Table of outward shift of the neighbours and maximum shift of a host atom: lithium vacancies in crystals that contain antimony

The table below lists the outward shift of the neighbours and maximum shift of a host atom of 9 lithium vacancies in crystals that contain antimony, calculated at the PBEsol level with VASP.

```
crystal,crystal structure,defect,mean outward shift of neighbours (Å),max. shift of a host atom (Å)
Li6BiSb,R-3m,"Li vacancy (next to 1 Bi, 10 Li and 3 Sb), −0.5% biaxial strain in the (0001) plane, cell of 31 atoms",-0.170,0.91
Li2CuSb,F-43m,"Li vacancy (next to 4 Li and 4 Sb), cell of 31 atoms",-0.167,0.30
Li3Sb,Fm-3m,"Li vacancy (next to 8 Li), cell of 63 atoms",-0.164,0.16
CaLiSb,P4/nmm,"Li vacancy, +1% biaxial strain in the (001) plane, cell of 23 atoms",-0.013,0.16
Li6SbAsO8,P2,"Li vacancy (site 4 of 6), cell of 31 atoms",0.065,0.10
Li2TaSbO6,R3,"Li vacancy (site 1 of 2), cell of 39 atoms",0.090,0.09
Li2NbSbO6,R-3,"Li vacancy, cell of 39 atoms",0.102,0.10
Li5SbO5,C2/m,"Li vacancy (site 1 of 3), cell of 43 atoms",0.119,0.26
Li7SbO6,R3,"Li vacancy (site 3 of 3), cell of 27 atoms",0.139,0.34
```

The Li vacancy in Li7SbO6 shows the largest outward shift of the neighbours in the table, at 0.139 Å, whilst the Li vacancy in Li6BiSb shows the smallest, at -0.170 Å. No clear trend links outward shift of the neighbours with maximum shift of a host atom across these crystals. The Li vacancy in Li6BiSb and the Li vacancy in Li2CuSb are almost level on outward shift of the neighbours, at -0.170 Å and -0.167 Å, yet the maximum shift of a host atom is 0.91 Å for the one and 0.30 Å for the other.